The table below lists density of states near the Fermi level and work function for 15 films that contain lead, all calculated with r2SCAN in VASP 6.6.1. All structures were first relaxed with PBE.

| crystal | crystal structure | film | DOS within 0.2 eV of the Fermi level (states/eV per atom) | work function (eV) |
|---|---|---|---|---|
| AgPb(110) | – | 13 Å, Ag at the surface | 0.372 | 4.0 |
| Mg4CdPb(110) | – | 10 Å, Cd at the surface | 0.515 | 3.8 |
| Na2CdPb(110) | F-43m | 8.0 Å | 0.398 | 3.0 |
| HgPtPb4(100) | I422 | 15.1 Å | 0.508 | 3.8 |
| PdPb2(101) | I4/mcm | 9.1 Å | 0.554 | 4.0 |
| GePb(110) | zinc blende | 6.8 Å | 0.376 | 4.7 |
| Y3Ga4Pb2(11-20) | – | 13 Å, Pb at the surface | 0.415 | 4.0 |
| RhPb2(101) | I4/mcm | 4.5 Å | 0.764 | 4.1 |
| GePb3C2(11-20) | P3m1 | 6.0 Å | 0.187 | 3.7 |
| Pt3PbSb2(10-10) | – | 11 Å, Pb at the surface | 0.451 | 3.9 |
| WPb2(0001) | P6_222 | 12.7 Å | 0.665 | 4.2 |
| SrPb(010) | Cmcm | 12.4 Å | 0.367 | 2.2 |
| CaTiBePb2(100) | P4/nmm | 6.7 Å | 0.401 | 3.8 |
| Au3Sn8Pb4(001) | – | 10 Å, Pb at the surface | 0.458 | 4.0 |
| SrMnPbO4(001) | – | 12 Å, Pb at the surface | 0.088 | 4.5 |

The density of states near the Fermi level ranges from 0.088 states/eV per atom for SrMnPbO4(001) to 0.764 states/eV per atom for RhPb2(101). In this set, the density of states near the Fermi level does not follow the work function in any recognizable way.